The effective hole mass and volume per atom given below for 16 crystals that contain tin come from calculations with PBE in CP2K 2026.2.

| crystal | hole mass (mₑ) | volume per atom (Å³) |
|---|---|---|
| Rb2SnPbI6 (P4/mmm) | 0.091 | 51.693 |
| Cs4Sn3PbI12 (I4/m) | 0.137 | 49.948 |
| SnPb2Te2Se (Imm2) | 0.218 | 33.616 |
| Ge6SnTe6Se (Cm) | 0.265 | 28.343 |
| GeSnSb4S8 (Cm) | 0.224 | 26.829 |
| Si3Sn (P-4m2) | 0.154 | 23.948 |
| KSnF3 (cubic perovskite) | 0.252 | 21.414 |
| GeSnF4 (C222_1) | 1.722 | 18.381 |
| ZrHfSn2Pb4O12 (Amm2) | 0.693 | 14.582 |
| SiSn2CO8 (C2) | 5.709 | 14.114 |
| MgSnC2N4 (C2/m) | 0.368 | 13.952 |
| Ba3Ti2SnO9 (P4/mmm) | 1.200 | 13.795 |
| SiGe4SnN8 (Pm) | 1.667 | 13.184 |
| Zr2TiSnO8 (I-42m) | 2.006 | 11.525 |
| ZrHfGeSnO8 (I-4) | 3.004 | 11.287 |
| SiGe2SnO8 (Pm) | 1.558 | 10.130 |

SiSn2CO8 stands out with the largest effective hole mass, 5.709 mₑ, whereas the smallest value, 0.091 mₑ, is found for Rb2SnPbI6. There is a general tendency for the volume per atom to be smaller where the effective hole mass is larger. SiSn2CO8 and SiGe2SnO8 go against this tendency: with an effective hole mass of 5.709 mₑ, SiSn2CO8 exceeds SiGe2SnO8 (1.558 mₑ) in this respect, yet its volume per atom, 14.114 Å³, is larger than that of SiGe2SnO8, 10.130 Å³.

Calculations of this kind leave open whether every crystal here can be made, and some of them exist only on paper.